**Computed elastic constant C11, volume per atom, minimum direct gap and elastic constant C12 in crystals of two elements**

I ran PBE+D3 calculations in CP2K for 12 crystals of two elements. The table gives the resulting elastic constant C11, volume per atom, minimum direct gap and elastic constant C12 for each of them.

```
crystal           C11 (GPa)  volume per atom (Å³)  minimum direct gap (eV)  C12 (GPa)
RbCl (rock salt)         30                 38.39                     4.74       4.36
KCl (rock salt)          35                 32.57                     5.01       5.57
Ag2Se (Pn-3m)            42                 30.17                     1.36      42.88
NaCl (rock salt)         51                 22.92                     4.99      10.39
Ag2S (Pn-3m)             53                 26.28                     1.52      51.93
SnS2 (Fd-3m)             66                 23.97                     1.15      28.88
Ba2S3 (I4_1md)           66                 29.48                     1.45       2.83
Bi2Se3 (R-3m)            84                 29.09                     0.20      22.01
Ba2O3 (I4_1md)           92                 19.65                     3.02      18.46
SrO (rock salt)         178                 17.25                     3.37      43.20
CaO (rock salt)         222                 13.82                     4.02      54.38
BP (R-3m)               404                 11.62                     2.48      59.82
```

As a rule, where the elastic constant C12 is higher, the volume per atom is smaller. There are exceptions, such as Ag2Se and NaCl: Ag2Se has the higher elastic constant C12 (42.88 GPa against 10.39 GPa), yet its volume per atom is larger (30.17 Å³ against 22.92 Å³). Ag2S and Ba2O3 do not follow the tendency either: Ag2S has the higher elastic constant C12 (51.93 GPa against 18.46 GPa), yet its volume per atom is larger (26.28 Å³ against 19.65 Å³). Among the 3 crystals that contain chlorine, the elastic constant C12 averages 6.77 GPa. The remaining crystals average 36.04 GPa.